**Crystals that contain cadmium: band gaps**

The values below are calculated, not measured. They give the band gaps of 10 crystals that contain cadmium, from r2SCAN runs in VASP. We did not relax the structures again. They had been relaxed with PBEsol before. The mean atomic mass is not a calculated result. It follows from the formula.

| crystal | mean atomic mass (u) | band gap (eV) |
|---|---|---|
| Zn3CdSe4O12 (P-1) | 40.82 | 3.98 |
| MgCd3O4 (P-43m) | 53.19 | 0.87 |
| MgZn2Cd2HgO6 (Cm) | 56.37 | 0.41 |
| Cd2SeS (P-4m2) | 83.96 | 1.29 |
| CdSn3TeS3 (Pmm2) | 86.54 | 0.00 |
| Cd7HgTe2S6 (P3m1) | 89.69 | 0.00 |
| Cd2Pb3SeS4 (R3m) | 105.36 | 0.86 |
| BaCdBiF (P4/nmm) | 119.43 | 0.49 |
| SrCd4Ir (Pmma) | 121.58 | 0.00 |
| CdAuPb8 (C222) | 196.70 | 0.00 |

The mean band gap is 2.04 eV for the 3 crystals that contain selenium, and 0.25 eV for the rest. The band gap and the mean atomic mass tend to move in opposite ways. A larger band gap usually comes with a lower mean atomic mass. CdSn3TeS3 and BaCdBiF are a counterexample. With 0.49 eV against 0.00 eV, BaCdBiF has the larger band gap. But its mean atomic mass is higher: 119.43 u, against 86.54 u for CdSn3TeS3.